For this table we calculated the refractive indices at 589 nm with excitons of 13 crystals that contain carbon, using G0W0+BSE as implemented in VASP 6.6.1. The geometries going into these calculations come from a prior relaxation with HSE06+D3. Keep in mind that the mean atomic mass comes from the chemical formula, not from the calculations.

| crystal | structure | refractive index at 589 nm, with excitons | mean atomic mass (u) |
|---|---|---|---|
| H4CN2O | P-42_1m | 1.60 | 8 |
| H4CN2O | Pnma | 1.61 | 8 |
| CO2 | rutile | 1.43 | 15 |
| CO2 | Pbcn | 1.41 | 15 |
| FeC5O5 | C2/c | 1.71 | 18 |
| CSO | R3m | 1.58 | 20 |
| CS2 | Pbcn | 1.76 | 25 |
| CS2 | rutile | 1.76 | 25 |
| CuCN | R3m | 2.07 | 30 |
| SeCO | R3m | 1.62 | 36 |
| RuC3Br2O3 | C2/m | 1.83 | 38 |
| Se2C | Pbcn | 1.96 | 57 |
| AuCN | R3m | 2.01 | 74 |

As a rule of thumb for this set, the higher the refractive index at 589 nm with excitons, the higher the mean atomic mass, with some exceptions. The trend does not hold for CS2 (Pbcn) and SeCO. CS2 (Pbcn) has a higher refractive index at 589 nm with excitons than SeCO (1.76 and 1.62). Its mean atomic mass of 25 u is still lower than the 36 u of SeCO. If you sort by refractive index at 589 nm with excitons, CuCN comes out on top with 2.07, while CO2 (Pbcn) sits at the bottom with 1.41.